## Calculated elastic constant C11, elastic constant C44 and Poisson's ratio of crystals that contain germanium

We calculated the elastic constant C11, elastic constant C44 and Poisson's ratio of 13 crystals that contain germanium with PET-OMat-S, using UPET, and the results are collected in the following table.

| crystal | structure | C11 (GPa) | C44 (GPa) | Poisson's ratio |
|---|---|---|---|---|
| CaMgGe | half-Heusler | 82.7 | 19 | 0.22 |
| Ge2SnTe2Se | P3m1 | 66.6 | 21 | 0.26 |
| La3AlGe | Pm-3m | 101.5 | 14 | 0.22 |
| Ge3C | P-4m2 | 140.0 | 71 | 0.27 |
| Ge3As4 | P-43m | 66.9 | 37 | 0.22 |
| VGeSnC | P3m1 | 81.9 | 18 | 0.40 |
| SiGe5N8 | I-4 | 280.7 | 150 | 0.26 |
| LaCd2Ge2 | P-3m1 | 96.6 | 11 | 0.35 |
| SiGe3Sn2 | P3m1 | 97.1 | 29 | 0.24 |
| ZnGeTe2 | P4/mmm | 75.5 | 22 | 0.26 |
| Mg2TiGeO6 | R3 | 310.8 | 72 | 0.28 |
| RbGeBr3 | cubic perovskite | 48.9 | 7 | 0.30 |
| Si2Ge3Sn3 | P3m1 | 83.3 | 25 | 0.26 |

In the present data, the Poisson's ratio gives no reliable indication of the elastic constant C44.